Computed mean nearest-neighbour distance, formation energy and density of crystals of four elements

I calculated the mean nearest-neighbour distance, formation energy and density of 9 crystals of four elements with HSE06 in VASP. The results are in the table.

| crystal | structure | mean nearest-neighbour distance (Å) | formation energy (eV/atom) | density (g/cm³) |
|---|---|---|---|---|
| Ca8Bi3PO2 | Amm2 | 2.6543 | -1.65 | 4.69 |
| AlGaTeS2 | Cc | 2.3399 | -0.84 | 3.69 |
| BeAg2SiS4 | P1 | 2.1943 | -0.61 | 4.10 |
| InCdAgSe3 | Cm | 2.6024 | -0.60 | 5.54 |
| ZnHgPbSe3 | P3m1 | 2.6404 | -0.47 | 6.49 |
| AlGaIn2Te4 | I-42m | 2.8270 | -0.42 | 5.64 |
| Ga2CdGeAs4 | I-42m | 2.4693 | -0.31 | 5.38 |
| CdAg2SiTe4 | I-4 | 2.6387 | -0.29 | 5.67 |
| CoAg2SiTe4 | I-4 | 2.6104 | -0.27 | 5.67 |

CoAg2SiTe4 has the highest formation energy in the table (-0.27 eV/atom). The lowest formation energy belongs to Ca8Bi3PO2 (-1.65 eV/atom). As a tendency, a higher formation energy goes with a higher density. An exception is Ga2CdGeAs4: its formation energy is higher than that of ZnHgPbSe3 (-0.31 eV/atom against -0.47 eV/atom), yet its density is lower (5.38 g/cm³ against 6.49 g/cm³). With formation energies of -0.61 eV/atom and -0.60 eV/atom, BeAg2SiS4 and InCdAgSe3 are close in formation energy, yet their densities of 4.10 g/cm³ and 5.54 g/cm³ are not.